### Calculated maximum atomic spin moment and maximum gap near the Fermi level for point defects in crystals that contain copper

The table lists the maximum atomic spin moment and maximum gap near the Fermi level of 12 point defects in crystals that contain copper, all calculated with PBEsol in VASP 6.6.1.

| crystal | crystal structure | defect | max. spin moment of an atom (μB) | max. gap near the Fermi level (eV) |
|---|---|---|---|---|
| Na2CuF4 | P2_1/c | F vacancy (3-fold site), cell of 27 atoms | 0.639 | 1.84 |
| TaCu3S4 | P-43m | Ni-doped, cell of 32 atoms | 0.584 | 1.56 |
| Ti2AlCuO6 | R3 | Al vacancy, cell of 39 atoms | 0.509 | 1.54 |
| Cs2NbCuSe4 | Fddd | 16.7% Zn | 0.341 | 1.45 |
| GaCuO2 | R-3m | Ga vacancy, cell of 27 atoms | 0.269 | 1.42 |
| YCuO2 | R-3m | 14.3% Cd | 0.172 | 1.33 |
| LiAl4Cu3O8 | C2 | Zn-doped, cell of 32 atoms | 0.274 | 1.15 |
| LiIn2CuSe4 | I-4 | 12.5% Ti | 0.685 | 0.70 |
| K5CuSb2 | R-3m | Sn-doped, +1.2% biaxial strain in the (0001) plane, cell of 32 atoms | 0.192 | 0.44 |
| CuRhO2 | R-3m | Ni-doped, cell of 28 atoms | 0.454 | 0.36 |
| CrCuSnS4 | Imma | Hf-doped, cell of 28 atoms | 2.618 | 0.35 |
| CsCuO | Cmcm | 12.5% F | 0.193 | 0.30 |

The largest maximum atomic spin moment belongs to Hf-doped CrCuSnS4 (2.618 μB) and the smallest to YCuO2 with 14.3% Cd (0.172 μB). Sorting the crystals by maximum gap near the Fermi level leaves their maximum atomic spin moment without any recognisable pattern.